What follows is a table of density of states near the Fermi level and work function for 10 films that contain tantalum, all of it calculated with PBEsol in VASP. All structures were first relaxed with PBE, and the calculations start from those.

```
crystal               crystal structure                     film  DOS within 0.2 eV of the Fermi level (states/eV per atom)  work function (eV)
TaVC2(11-20)                       R-3m                    7.7 Å                                                       0.65                4.15
TiTaAl4(010)                       Amm2                    7.9 Å                                                       0.52                4.40
Ta2Ni5Pd5Si5Ge3(100)                  –   8 Å, Ta at the surface                                                       0.53                4.44
TaWMo2(110)                     Heusler                    6.8 Å                                                       1.10                4.80
TaWMo(11-20)                       P3m1                   11.3 Å                                                       0.67                4.73
Ta3Nb(010)                         Cmmm                    9.4 Å                                                       1.37                4.82
Ta4Nb2SiC5(100)                       –  10 Å, Nb at the surface                                                       0.41                3.78
Ti2TaC3(010)                       Immm                    8.8 Å                                                       0.24                4.06
TaSi2(0001)                      P6_222                    8.8 Å                                                       0.77                4.28
TaMoN2(10-10)                     P-3m1                   10.0 Å                                                       0.42                4.31
```

I see a general tendency for the work function to be larger when the density of states near the Fermi level is higher. It is a tendency, not a law. The tendency does not hold for TaSi2(0001) compared with Ta2Ni5Pd5Si5Ge3(100). Although the density of states near the Fermi level of TaSi2(0001) is higher (0.77 states/eV per atom against 0.53 states/eV per atom), its work function, 4.28 eV, is smaller than the 4.44 eV of Ta2Ni5Pd5Si5Ge3(100). Averaging the density of states near the Fermi level gives 0.43 states/eV per atom for the 3 crystals that contain carbon and 0.77 states/eV per atom for all the others. Of all the crystals in the table, Ta3Nb(010) has the highest density of states near the Fermi level, 1.37 states/eV per atom. The lowest density of states near the Fermi level, 0.24 states/eV per atom, belongs to Ti2TaC3(010).